The minimum direct gaps given below for 8 crystals that contain magnesium come from calculations with GLLB-SC in GPAW 26.7.0. All structures were relaxed with LDA before these calculations. The mean atomic mass is not a result of the calculations but follows directly from the formula.

| crystal | structure | minimum direct gap (eV) | mean atomic mass (u) |
|---|---|---|---|
| MgSiO3 | R-3 | 10.3 | 20.1 |
| MgSiN2 | Pna2_1 | 7.3 | 20.1 |
| Mg3SeS2 | P-3m1 | 5.2 | 36.0 |
| MgZn2S3 | Cc | 4.6 | 41.9 |
| MgZnO2 | P3m1 | 4.1 | 30.4 |
| KMgSb | P4/nmm | 2.8 | 61.7 |
| BaMg2Bi2 | P-3m1 | 1.7 | 120.8 |
| MgCd3O4 | P3m1 | 1.4 | 53.2 |

Across the table, the minimum direct gap ranges from 1.4 eV for MgCd3O4 to 10.3 eV for MgSiO3. On the whole, crystals with a higher mean atomic mass tend to have a smaller minimum direct gap, although the trend is not without exceptions. Mg3SeS2 and MgZnO2 go against this tendency: with a mean atomic mass of 36.0 u, Mg3SeS2 exceeds MgZnO2 (30.4 u) in this respect, yet its minimum direct gap, 5.2 eV, is larger than that of MgZnO2, 4.1 eV.